I calculated the band gap and ionisation energy for 9 films with (101) faces with HSE06, using the unnamed plane-wave code, and put the results in the table below.

\begin{tabular}{lrrrr}
\hline
crystal & crystal structure & film & band gap (eV) & ionisation energy (eV) \\
\hline
SiO2(101) & P4\_12\_12 & 12.3 Å & 7.3 & 9.447 \\
TiO2(101) & I4\_1/amd & 7.0 Å & 4.5 & 8.702 \\
YVO4(101) & I4\_1/a & 4.6 Å & 5.1 & 7.908 \\
LaNbO4(101) & I4\_1/a & 4.9 Å & 5.8 & 7.710 \\
ScVO4(101) & I4\_1/a & 13.2 Å & 4.2 & 7.551 \\
HfGeO4(101) & I4\_1/a & 13.2 Å & 5.1 & 7.251 \\
SrAlGaSe4(101) & P4/nbm & 12.0 Å & 2.9 & 6.369 \\
Ba3Lu2O6(101) & I4/mmm & 4.2 Å & 3.6 & 4.828 \\
LaZnPO(101) & P4/nmm & 3.6 Å & 2.6 & 4.302 \\
\hline
\end{tabular}

The highest ionisation energy here belongs to SiO2(101), at 9.447 eV. The lowest ionisation energy belongs to LaZnPO(101), at 4.302 eV. Going up in band gap, the ionisation energy mostly goes up as well: a larger band gap tends to come with a higher ionisation energy. LaNbO4(101) and TiO2(101) go against it. The band gap of LaNbO4(101) is larger than that of TiO2(101) (5.8 eV and 4.5 eV), but the ionisation energy of LaNbO4(101) is lower: 7.710 eV compared with 8.702 eV.